Computed density and lattice parameter a for crystals of space group Pmn2_1 that contain tellurium

Listed here are 9 crystals of space group Pmn2_1 that contain tellurium together with their density and lattice parameter a, which were computed with PET-OMat-S+D3(BJ) using UPET.

```
crystal    density (g/cm³)  a (Å)
HgCdTe2                6.8   4.62
MgCdTe2                4.8   4.59
MgMnTe2                4.4   4.50
MgZnTe2                4.7   4.39
TaIrTe4                9.7   3.79
FeTeS                  7.1   3.62
WMoTe2Se2              8.3   3.34
W2TeSe3                9.5   3.33
WMoTeSe3               8.5   3.33
```

In general, a larger lattice parameter a goes along with a lower density in this set. HgCdTe2 and MgMnTe2 go against this: HgCdTe2 has the larger lattice parameter a of the two (4.62 Å against 4.50 Å), yet its density is higher (6.8 g/cm³ against 4.4 g/cm³). A further exception concerns TaIrTe4 and WMoTe2Se2: TaIrTe4 has the larger lattice parameter a of the two, 3.79 Å against 3.34 Å, yet its density is higher than that of WMoTe2Se2, with 9.7 g/cm³ compared with 8.3 g/cm³. The 3 crystals that contain selenium have a mean lattice parameter a of 3.33 Å, while the remaining ones average 4.25 Å.